**Longitudinal speed of sound and net spin moment per atom, crystals of two elements**

For 10 crystals of two elements, longitudinal speed of sound and net spin moment per atom as calculated with r2SCAN using GPAW. The mean atomic mass is not calculated but taken from the formula.

```
crystal,mean atomic mass (u),longitudinal speed of sound (km/s),net moment per atom (μB)
CoH (rock salt),30.0,6.92,0.72
MnS (rock salt),43.5,5.77,2.49
MnAg3 (Cu3Au type),94.6,3.94,1.14
TaFe3 (Fm-3m),87.1,4.88,1.46
CeB6 (Pm-3m),29.3,8.48,0.13
FeNi3 (Cu3Au type),58.0,6.35,1.33
NiO (rock salt),37.3,7.18,1.00
MnPt3 (Cu3Au type),160.0,4.41,1.15
TaFe (CsCl type),118.4,4.82,0.50
MnGa2 (P4/mmm),64.8,5.12,0.69
```

Of all entries, CeB6 has the highest longitudinal speed of sound and MnAg3 the lowest longitudinal speed of sound, with 8.48 km/s and 3.94 km/s. Mostly, a crystal with a higher longitudinal speed of sound has a lower mean atomic mass. An exception is FeNi3: its longitudinal speed of sound is higher than that of MnS (6.35 km/s against 5.77 km/s), yet its mean atomic mass is higher (58.0 u against 43.5 u). Averaged over the 4 crystals that contain manganese, longitudinal speed of sound is 4.81 km/s. The remaining crystals average 6.44 km/s.